### Table of density and formation energy for crystals that contain sulfur

Values of density and formation energy are given for 6 crystals that contain sulfur. They were obtained from rVV10 calculations run in the unnamed plane-wave code. The column of mean atomic mass is obtained directly from the composition.

| crystal | mean atomic mass (u) | density (g/cm³) | formation energy (eV/atom) |
|---|---|---|---|
| NbSO (Pm) | 47 | 4.6 | −1.773 |
| Zr2HfTe2Se2S2 (C2) | 93 | 5.6 | −1.257 |
| NbMoSeS3 (Pm) | 61 | 5.1 | −0.978 |
| SnS (Cmcm) | 75 | 4.9 | −0.605 |
| W2Se3S (P-3m1) | 106 | 8.5 | −0.562 |
| MgCd3Sn2S6 (P4mm) | 66 | 4.3 | −0.493 |

Extremes of density: maximum 8.5 g/cm³ (W2Se3S), minimum 4.3 g/cm³ (MgCd3Sn2S6). The table shows a broad positive relation between mean atomic mass and density: a higher mean atomic mass usually accompanies a higher density. Counter to this, SnS combines a higher mean atomic mass than NbMoSeS3 (75 u against 61 u) with a lower density (4.9 g/cm³ against 5.1 g/cm³). The lower density of SnS compared with NbMoSeS3, in spite of heavier atoms, is due to the room the atoms take up. The volume per atom is 25.4 Å³ in SnS and 19.8 Å³ in NbMoSeS3. The 3 crystals that contain selenium have a mean density of 6.4 g/cm³, the remaining ones 4.6 g/cm³.